For 19 crystals of three elements I calculated the formation energy, volume per atom and minimum direct gap with r2SCAN+rVV10+SOC, using the unnamed code, and collected the results below.

\begin{tabular}{lrrrr}
\hline
crystal & structure & formation energy (eV/atom) & volume per atom (Å³) & minimum direct gap (eV) \\
\hline
RbAsF6 & R-3 & -2.70 & 14.31 & 6.7 \\
LaIn2N3 & P-3m1 & -0.49 & 14.32 & 1.3 \\
TlAsF6 & R-3 & -2.34 & 14.41 & 5.2 \\
CaSiF6 & Fm-3m & -3.79 & 15.07 & 8.2 \\
CsAsF6 & R-3 & -2.71 & 16.08 & 6.9 \\
CaTiF6 & Fm-3m & -3.93 & 17.34 & 5.4 \\
CaSnF6 & Fm-3m & -3.33 & 18.53 & 6.6 \\
CaHfF6 & Fm-3m & -4.14 & 19.05 & 8.1 \\
CaZrF6 & Fm-3m & -4.12 & 19.25 & 7.7 \\
ScInS2 & P6\_3/mmc & -1.58 & 22.12 & 1.6 \\
Ga3InS4 & P3m1 & -0.79 & 22.63 & 1.8 \\
Ga3InSe4 & P3m1 & -0.65 & 25.65 & 1.1 \\
Zn3Te2Se & I-4m2 & -0.60 & 26.16 & 1.3 \\
ZnPbS2 & P-6m2 & -0.56 & 27.59 & 0.8 \\
Cd2TeSe & P-4m2 & -0.60 & 31.39 & 0.7 \\
Cd2TeSe & R3m & -0.59 & 31.40 & 0.4 \\
Cd2TeSe & P3m1 & -0.59 & 31.42 & 0.4 \\
Ga3InTe4 & P3m1 & -0.40 & 31.62 & 0.8 \\
Cd3Te2Se & I-4m2 & -0.57 & 32.42 & 0.8 \\
\hline
\end{tabular}

On the whole, volume per atom goes down as minimum direct gap goes up: where the minimum direct gap is larger, the volume per atom tends to be smaller. This does not hold for CaZrF6 and LaIn2N3, though: the minimum direct gap of CaZrF6 is larger (7.7 eV compared with 1.3 eV), yet its volume per atom is larger than that of LaIn2N3 (19.25 Å³ compared with 14.32 Å³). CaHfF6 and TlAsF6 are another exception: CaHfF6 has the larger minimum direct gap (8.1 eV against 5.2 eV), yet its volume per atom is larger (19.05 Å³ against 14.41 Å³). Mean volume per atom: 30.73 Å³ for the 6 crystals that contain tellurium, 18.95 Å³ for all others. Cd3Te2Se has the largest volume per atom in the table at 32.42 Å³, and RbAsF6 the smallest at 14.31 Å³.